The table below holds 16 films with (010) faces. Its columns give the net spin moment per atom and work function. The values come from calculations with r2SCAN in the unnamed plane-wave code. The geometries come from an earlier relaxation with PBE.

```
crystal	crystal structure	film	net moment per atom (μB)	work function (eV)
MnFe2Co(010)	Imm2	4.0 Å	2.87	4.704
Fe5Co(010)	Cmmm	6.0 Å	2.65	4.892
Fe2CoPt(010)	Immm	6.4 Å	2.11	4.885
GdScSi2(010)	Amm2	8.3 Å	2.05	3.485
Fe3CoNiPt(010)	Amm2	5.6 Å	2.05	4.637
MnCuAs(010)	Pnma	3.7 Å	1.58	4.000
CrAs(010)	Pnma	7.2 Å	1.50	5.025
CrSb2(010)	Pnnm	6.9 Å	1.15	4.856
CaEuSb4(010)	–	9 Å, Eu at the surface	1.13	3.703
BaMnCoGe2(010)	Fdd2	5.3 Å	0.87	2.738
Mn2WB4(010)	Immm	4.6 Å	0.66	5.020
Na2CoRuO4(010)	C2/m	7.6 Å	0.61	3.319
Na2CoSnO4(010)	C2/m	4.7 Å	0.46	4.340
TiRuO4(010)	Cmmm	6.7 Å	0.33	5.803
TiVO4(010)	Pmn2_1	7.4 Å	0.17	5.018
Li2VO3(010)	Cc	12.7 Å	0.17	4.969
```

The work function of Fe2CoPt(010) is 4.885 eV, and that of Li2VO3(010) is 4.969 eV. These are close. The net spin moment per atom is not: 2.11 μB for Fe2CoPt(010), 0.17 μB for Li2VO3(010). The work function and the net spin moment per atom show no clear relation in this table. Among the crystals that contain iron, 4 in all, the mean net spin moment per atom is 2.42 μB. Among the remaining ones it is 0.89 μB.